Results for crystals of space group P-6m2: longitudinal speed of sound and elastic constant C33

The longitudinal speed of sound and elastic constant C33 of 12 crystals of space group P-6m2 were computed in MACE 0.3.16 at the MACE-MPA-0 level and are listed here.

| crystal | longitudinal speed of sound (km/s) | C33 (GPa) |
|---|---|---|
| MnMoN2 | 7.82 | 636.8 |
| La2Se2S | 3.87 | 114.7 |
| Y2Se2S | 4.11 | 124.1 |
| Rh6WMo | 6.29 | 523.2 |
| Zn2TeSe | 3.37 | 116.2 |
| NiPtRh6 | 5.41 | 353.6 |
| AlCo2Cu | 5.59 | 288.4 |
| CdAu2Ru2Ge | 3.89 | 274.9 |
| CoCu3 | 4.87 | 250.0 |
| Fe4Sb2TeSe | 3.94 | 137.5 |
| AlGaMo4C2 | 6.17 | 292.0 |
| Sc2Se2S | 4.73 | 156.6 |

MnMoN2 has the highest longitudinal speed of sound, 7.82 km/s, while Zn2TeSe has the lowest, 3.37 km/s. Crystals with a higher longitudinal speed of sound mostly have a higher elastic constant C33 as well. The tendency fails for Y2Se2S and CdAu2Ru2Ge. Although Y2Se2S has the higher longitudinal speed of sound, 4.11 km/s against 3.89 km/s, its elastic constant C33 of 124.1 GPa is lower than the 274.9 GPa of CdAu2Ru2Ge. For Rh6WMo, the longitudinal speed of sound is 6.29 km/s and the elastic constant C33 523.2 GPa. For AlGaMo4C2, these are 6.17 km/s and 292.0 GPa, close in the first but not in the second.